Calculated volume per atom and density of crystals of four elements

The table lists the volume per atom and density of 17 crystals of four elements, calculated with rigid-ion Morse in LAMMPS 22 Jul 2025. The mean atomic mass comes from the formula, not from the calculations.

| crystal | structure | mean atomic mass (u) | volume per atom (Å³) | density (g/cm³) |
|---|---|---|---|---|
| MnCoSn2O6 | R3 | 44.73 | 11.700 | 6.348 |
| BaCaSn2O6 | Amm2 | 51.08 | 13.502 | 6.282 |
| Ba2ZrTiO6 | Pmm2 | 50.97 | 13.766 | 6.149 |
| Sr4ZrSn3O12 | P4/m | 49.49 | 13.569 | 6.056 |
| Zr2SiSnO8 | I-4m2 | 38.10 | 12.184 | 5.193 |
| Zr4Ti3SnO16 | Pmm2 | 36.80 | 11.925 | 5.125 |
| MgFe4NiO8 | R3m | 31.03 | 10.129 | 5.087 |
| TiSi2SnO8 | Pmmn | 29.23 | 9.795 | 4.955 |
| SrCaZr2O6 | Fm-3m | 40.61 | 14.210 | 4.746 |
| Ca2ZrSnO6 | Pmm2 | 38.61 | 13.646 | 4.698 |
| CaSc2SnO6 | R3 | 34.47 | 12.422 | 4.608 |
| ZrTiSi2O8 | Immm | 26.94 | 9.986 | 4.479 |
| SrMgTi2O6 | I-42m | 30.37 | 11.333 | 4.449 |
| Ca2ZrTiO6 | P4mm | 31.52 | 12.752 | 4.105 |
| Ca2TiSiO6 | P4/mmm | 25.21 | 10.499 | 3.987 |
| CaTiSiO5 | C2/c | 24.50 | 11.687 | 3.482 |
| TiGeSn2O8 | R3m | 40.49 | 25.335 | 2.654 |

In the table, the largest volume per atom belongs to TiGeSn2O8 (25.335 Å³) and the smallest volume per atom to TiSi2SnO8 (9.795 Å³). Crystals with a higher mean atomic mass tend to have a larger volume per atom as well. A counterexample is BaCaSn2O6, whose mean atomic mass of 51.08 u is higher than the 40.49 u of TiGeSn2O8, while its volume per atom, 13.502 Å³, is smaller than the 25.335 Å³ found for TiGeSn2O8. The comparison of MnCoSn2O6 with Ca2ZrTiO6 runs counter to the tendency as well: a higher mean atomic mass, 44.73 u as opposed to 31.52 u, goes with a volume per atom that is smaller, 11.700 Å³ as opposed to 12.752 Å³. Nearly equal in mean atomic mass (40.61 u and 40.49 u), SrCaZr2O6 and TiGeSn2O8 differ clearly in volume per atom (14.210 Å³ and 25.335 Å³).